## Properties of elemental crystals: density and volume per atom

For each of 10 elemental crystals, the table records the density and volume per atom as calculated with PBE in VASP.

<table>
<tr><th>crystal</th><th>structure</th><th>density (g/cm³)</th><th>volume per atom (Å³)</th></tr>
<tr><td>K</td><td>P1</td><td>0.88</td><td>74.1</td></tr>
<tr><td>Ba</td><td>Fmmm</td><td>3.60</td><td>63.4</td></tr>
<tr><td>Sb</td><td>P4_332</td><td>6.05</td><td>33.4</td></tr>
<tr><td>Se</td><td>fcc</td><td>6.45</td><td>20.3</td></tr>
<tr><td>Ga</td><td>P2_13</td><td>6.19</td><td>18.7</td></tr>
<tr><td>Si</td><td>P4_132</td><td>2.69</td><td>17.4</td></tr>
<tr><td>Ti</td><td>Fdd2</td><td>4.63</td><td>17.2</td></tr>
<tr><td>Pt</td><td>Cmce</td><td>19.95</td><td>16.2</td></tr>
<tr><td>F</td><td>C2/m</td><td>2.00</td><td>15.7</td></tr>
<tr><td>B</td><td>Cmce</td><td>2.81</td><td>6.4</td></tr>
</table>

Sorting the crystals by volume per atom leaves the density without any clear pattern. Density is the mean atomic mass divided by the volume per atom. With mass in u and volume in Å³, multiplying the quotient by 1.6605 gives the density in g/cm³. Of the crystals listed, K has the largest volume per atom, at 74.1 Å³, and B the smallest, at 6.4 Å³.